We begin with a table of 6 crystals that contain nickel. It shows the minimum optical phonon frequency, Young's modulus and elastic constant C11 of each crystal, calculated in SIESTA 5.4.2 with vdW-DF-cx.

| crystal | min. optical phonon at Γ (cm⁻¹) | Young's modulus (GPa) | C11 (GPa) |
|---|---|---|---|
| HfNiSi (half-Heusler) | 244.6 | 233.7 | 287.97 |
| HfNiGe (half-Heusler) | 189.0 | 196.9 | 248.29 |
| NiSi2 (fluorite) | 306.3 | 134.1 | 186.06 |
| Ni2AgSn (Heusler) | 160.3 | 100.5 | 160.19 |
| Li2InNi (F-43m) | 155.3 | 75.9 | 80.65 |
| Ni2PI (P-6m2) | 35.5 | 45.3 | 132.91 |

The table suggests a connection between Young's modulus and minimum optical phonon frequency. Crystals with a higher Young's modulus usually show a higher minimum optical phonon frequency as well. The tendency does not hold for every pair. Compare HfNiSi and NiSi2: HfNiSi has the higher Young's modulus (233.7 GPa against 134.1 GPa), while its minimum optical phonon frequency is lower (244.6 cm⁻¹ against 306.3 cm⁻¹). Of the crystals in the table, NiSi2 has the highest minimum optical phonon frequency, 306.3 cm⁻¹, and Ni2PI has the lowest, 35.5 cm⁻¹.